Table of volume per atom and maximum atomic spin moment for crystals that contain oxygen

For 9 crystals that contain oxygen, the table gives volume per atom and maximum atomic spin moment as calculated with LDA in SIESTA.

| crystal | volume per atom (Å³) | max. spin moment of an atom (μB) |
|---|---|---|
| Li4Cr3NiO8 (R-3m) | 8.21 | 2.5 |
| NiO (R-3m) | 8.41 | 1.1 |
| CoO (rock salt) | 8.50 | 1.9 |
| VO2 (P4_2/mnm) | 9.38 | 0.8 |
| ZnNi2O4 (spinel) | 9.41 | 0.7 |
| CaCoO2 (P4/mmm) | 10.74 | 1.4 |
| Ti3VO8 (C222) | 10.84 | 0.7 |
| MnZn2O3 (Imm2) | 11.60 | 4.2 |
| Hf2TiVO8 (C222) | 12.11 | 0.8 |

The largest volume per atom in the table belongs to Hf2TiVO8, 12.11 Å³, the smallest to Li4Cr3NiO8, 8.21 Å³. In this table, maximum atomic spin moment and volume per atom show no clear relation. Averaged over the 3 crystals that contain nickel, the volume per atom is 8.68 Å³, against 10.53 Å³ for the others.

Densities from LDA are usually slightly too high, because its volumes are slightly too small.